### Calculated mean nearest-neighbour distance and work function of films with (111) faces that contain gold

Calculated values of mean nearest-neighbour distance and work function for 13 films with (111) faces that contain gold are collected in the table. The calculations used PBEsol in VASP.

```
crystal,crystal structure,film,mean nearest-neighbour distance (Å),work function (eV)
Cd3Au(111),Cu3Au type,4.9 Å,2.97,4.189
Au(111),fcc,7.1 Å,2.88,5.257
Ag2Au3(111),–,"12 Å, Ag at the surface",2.87,4.715
Ag6AuSn(111),–,"9 Å, Sn at the surface",2.86,4.394
InAg6Au(111),–,"10 Å, Au at the surface",2.86,4.798
Ag3Au(111),–,"9 Å, Au at the surface",2.85,4.742
ZnAu3(111),Cu3Au type,4.6 Å,2.79,4.959
AuPt2(111),–,"14 Å, Au at the surface",2.77,5.463
NiAu3(111),Cu3Au type,6.8 Å,2.73,5.368
Fe2Au3(111),–,"12 Å, Fe at the surface",2.70,4.471
AlAu6(111),–,"13 Å, Al at the surface",2.67,4.714
Fe3Au3Pd2(111),–,"9 Å, Fe at the surface",2.56,4.710
CoAu(111),–,"8 Å, Au at the surface",2.40,5.061
```

Of the crystals in the table, Cd3Au(111) has the largest mean nearest-neighbour distance, 2.97 Å, and CoAu(111) the smallest mean nearest-neighbour distance, 2.40 Å. Here, knowing the work function of a crystal says little about its mean nearest-neighbour distance.